Calculated values of the Young's modulus and elastic constant C11 are presented for 14 crystals that contain arsenic. The calculations were carried out with VASP 6.6.1 at the PBEsol level.

```
crystal             Young's modulus (GPa)  C11 (GPa)
BaTaAsO2 (P4/mmm)                     187      266.0
AlGa3As2N2 (P-4m2)                    153      215.0
Ga2InAsP2 (I-4m2)                     105      135.3
Al4As3P (P-43m)                       104      112.6
GaAlAs2 (P3m1)                        101      130.3
BaNi2AsP (I4mm)                        91      152.4
CaAuAs (P6_3mc)                        85      161.1
GaInAs2 (P3m1)                         79      102.8
SrLiAs (P-6m2)                         70       94.7
MgHgGe2As4 (I-4)                       68       84.6
Mg3As2 (P-3m1)                         67      101.8
In2BAsP2 (P3m1)                        66       88.6
In4Sb3As (P-4m2)                       56       78.8
GaInBiAs (P-4m2)                       53       76.7
```

In broad terms, the elastic constant C11 tends to be higher where the Young's modulus is higher. Comparing Al4As3P with CaAuAs illustrates a departure from the trend. With a Young's modulus of 104 GPa against 85 GPa, Al4As3P might be expected to follow the pattern, yet its elastic constant C11 of 112.6 GPa is lower than the 161.1 GPa found for CaAuAs.